### Results for crystals of space group Pmn2_1: band gaps

For 7 crystals of space group Pmn2_1, the band gaps come from calculations with SCAN+rVV10 in VASP 6.6.1. The table collects them. Before these calculations, the structures had been relaxed with r2SCAN. The mean atomic mass comes from the formula, not from the calculations.

```
crystal	band gap (eV)	mean atomic mass (u)
NbRuO4	0.0	43.0
InAgSe2	0.0	95.2
AlAgSe2	0.2	73.2
ZnCdO2	0.4	52.4
ZnCdTe2	1.1	108.2
ZnCdSe2	1.2	83.9
CdZnS2	1.9	60.5
```

The 4 crystals that contain cadmium have a mean band gap of 1.1 eV. The others have a mean of 0.1 eV. Here the band gap and the mean atomic mass seem unrelated. Neither tracks the other in a clear way.